**Table of mean nearest-neighbour distance, maximum zone-centre phonon frequency without LO shift, bulk modulus and minimum optical phonon frequency: crystals that contain mercury**

The table lists 10 crystals that contain mercury with their mean nearest-neighbour distance, maximum zone-centre phonon frequency without LO shift, bulk modulus and minimum optical phonon frequency, all calculated with PBEsol in VASP 6.6.1.

```
crystal	mean nearest-neighbour distance (Å)	max. phonon at Γ, no LO shift (cm⁻¹)	bulk modulus (GPa)	min. optical phonon at Γ (cm⁻¹)
KHgTe (C2/m)	3.0442	133.3	20.8	40
TaHg3 (Cu3Au type)	3.0171	134.1	133.5	68
Cd4Hg2Te3Se3 (P3m1)	2.6976	189.2	45.8	18
CdHg2Te2S (Imm2)	2.6928	235.9	46.8	16
Cd4HgSe5 (I-4)	2.6389	190.9	52.2	35
BeHg2Te3 (P3m1)	2.6242	458.0	45.3	20
MgCd2HgSe4 (Cm)	2.6060	279.9	50.7	25
HgS (wurtzite)	2.5476	283.7	59.7	25
BeHgS2 (R3m)	2.1933	587.7	70.2	57
SrHgO2 (R-3m)	2.1094	650.1	62.1	92
```

The mean nearest-neighbour distance is largest for KHgTe (3.0442 Å) and smallest for SrHgO2 (2.1094 Å). In most cases a crystal whose mean nearest-neighbour distance is larger than another's has a maximum zone-centre phonon frequency without LO shift that is lower. CdHg2Te2S and Cd4HgSe5 go the other way. Although the mean nearest-neighbour distance of CdHg2Te2S is larger (2.6928 Å versus 2.6389 Å), its maximum zone-centre phonon frequency without LO shift of 235.9 cm⁻¹ is higher than the 190.9 cm⁻¹ found for Cd4HgSe5.

These calculations say nothing about whether each crystal can be made, and some of them exist only on paper.